# A comparison of effective electron mass and elastic constant C12 across crystals that contain lead

Using optB88-vdW in SIESTA 5.4.2, I worked out the effective electron mass and elastic constant C12 for 7 crystals that contain lead, and these calculated values make up the table below.

| crystal | electron mass (mₑ) | C12 (GPa) |
|---|---|---|
| SrPbF4 (R-3m) | 0.60 | 59.7 |
| Ba2ZrPbO6 (Fm-3m) | 0.35 | 71.3 |
| Ba2TiPbO6 (Fm-3m) | 0.35 | 73.9 |
| PbO (P4/nmm) | 0.33 | 60.5 |
| KPbCl3 (cubic perovskite) | 0.27 | 6.9 |
| CdPbPF (P4/nmm) | 0.25 | 37.3 |
| Mg4SiPbO8 (F-43m) | 0.22 | 100.4 |

The elastic constant C12 is highest for Mg4SiPbO8, at 100.4 GPa, and lowest for KPbCl3, at 6.9 GPa. Knowing the effective electron mass of a crystal in this table does not say much about its elastic constant C12.

Whether each of these crystals can be made is not something this type of calculation can show, and some of them exist only on paper.